### The densities of states near the Fermi level of crystals of space group Pnma that contain germanium from calculation

The following table gives 6 crystals of space group Pnma that contain germanium together with their densities of states near the Fermi level, as obtained from r2SCAN+rVV10 calculations run in VASP 6.6.1. The structures themselves come from an earlier relaxation with r2SCAN, not from the method used for the properties. The column with the mean atomic mass follows from the formula alone, not from the calculations.

```
crystal	DOS within 0.2 eV of the Fermi level (states/eV per atom)	mean atomic mass (u)
LaGe	0.764	105.77
IrGe	0.522	132.43
RhGe	0.449	87.77
NiGe	0.305	65.66
PdGe	0.249	89.53
PtGe	0.235	133.86
```

- There is no obvious tendency connecting mean atomic mass and density of states near the Fermi level in this table, so one cannot be used to guess the other.
- Of all the crystals in the table, LaGe has the highest density of states near the Fermi level, at 0.764 states/eV per atom, and PtGe the lowest density of states near the Fermi level, at 0.235 states/eV per atom.
- Compare NiGe 0.305 states/eV per atom, PdGe 0.249 states/eV per atom, PtGe 0.235 states/eV per atom. These crystals differ in one element only, taken from successive periods of the same group, and each step down brings a fall in density of states near the Fermi level.
- Compare IrGe and PtGe. Their mean atomic mass is very similar, 132.43 u against 133.86 u, while the density of states near the Fermi level is 0.522 states/eV per atom for IrGe and 0.235 states/eV per atom for PtGe.